Volume per atom, band gap and formation energy across crystals of space group P-3m1

The numbers below are calculated, not measured. They give volume per atom, band gap and formation energy for 7 crystals of space group P-3m1, from PBE+rVV10L runs in VASP 6.6.1.

```
crystal,volume per atom (Å³),band gap (eV),formation energy (eV/atom)
Sc2Ge2Se5,23.7,0.76,-1.013
MoSeS,19.5,0.74,-0.813
TiSn2S6,22.3,0.52,-0.747
WSeS,19.6,0.90,-0.709
TiSn2Te6,30.0,0.00,-0.275
WTeSe,23.2,0.68,-0.272
SnTeSe,29.3,0.00,-0.140
```

The mean band gap is 0.17 eV for the 3 crystals that contain tin. For all others it is 0.77 eV. Crystals with a larger band gap mostly have a smaller volume per atom. It's a tendency, not a rule. It doesn't hold for every pair. Sc2Ge2Se5 has a band gap of 0.76 eV and TiSn2S6 one of 0.52 eV. Still, the volume per atom of Sc2Ge2Se5 (23.7 Å³) is larger than that of TiSn2S6 (22.3 Å³).